### Comparison of crystals with the spinel structure by lattice parameter a, formation energy and band gap

The table below lists the lattice parameter a, formation energy and band gap of 17 crystals with the spinel structure. All values were calculated with PBE in VASP.

| crystal | a (Å) | formation energy (eV/atom) | band gap (eV) |
|---|---|---|---|
| Ni2CuS4 | 9.5968 | -0.306 | 0.0 |
| V2ZnSe4 | 10.6307 | -0.650 | 0.0 |
| LiV2O4 | 8.2676 | -2.345 | 0.0 |
| Co2CuSe4 | 10.0287 | -0.318 | 0.0 |
| ZnNi2O4 | 8.2812 | -0.991 | 0.0 |
| ZnCo2S4 | 9.6307 | -0.512 | 0.6 |
| Y2CdSe4 | 11.8015 | -1.533 | 0.6 |
| MgCr2Se4 | 10.7564 | -0.734 | 0.8 |
| Ni2SiO4 | 8.1236 | -1.527 | 1.0 |
| Lu2CdS4 | 11.1129 | -1.674 | 1.2 |
| MgIn2O4 | 9.0512 | -1.886 | 1.8 |
| Mg2SnO4 | 8.6664 | -2.262 | 1.9 |
| ZnGa2O4 | 8.4637 | -1.771 | 2.3 |
| ZnAl2S4 | 10.0854 | -1.017 | 2.5 |
| CdAl2O4 | 8.4764 | -2.438 | 2.7 |
| MgGa2O4 | 8.4570 | -2.134 | 3.1 |
| MgAl2O4 | 8.1658 | -2.993 | 5.1 |

Of all entries, Ni2CuS4 has the highest formation energy (-0.306 eV/atom) and MgAl2O4 has the lowest formation energy (-2.993 eV/atom). By and large, the band gap and the formation energy move in opposite directions here: where the band gap is larger, the formation energy is usually lower.

There are exceptions, ZnAl2S4 among them. Its band gap (2.5 eV) is larger than that of LiV2O4 (0.0 eV), while its formation energy (-1.017 eV/atom) is higher than that of LiV2O4 (-2.345 eV/atom). In MgAl2O4 -2.993 eV/atom, MgGa2O4 -2.134 eV/atom, MgIn2O4 -1.886 eV/atom, a single element moves down its group from one entry to the next, and each step brings a rise in the formation energy. Among these crystals, 9 contain oxygen. Their mean formation energy is -2.039 eV/atom, while the rest have a mean formation energy of -0.843 eV/atom.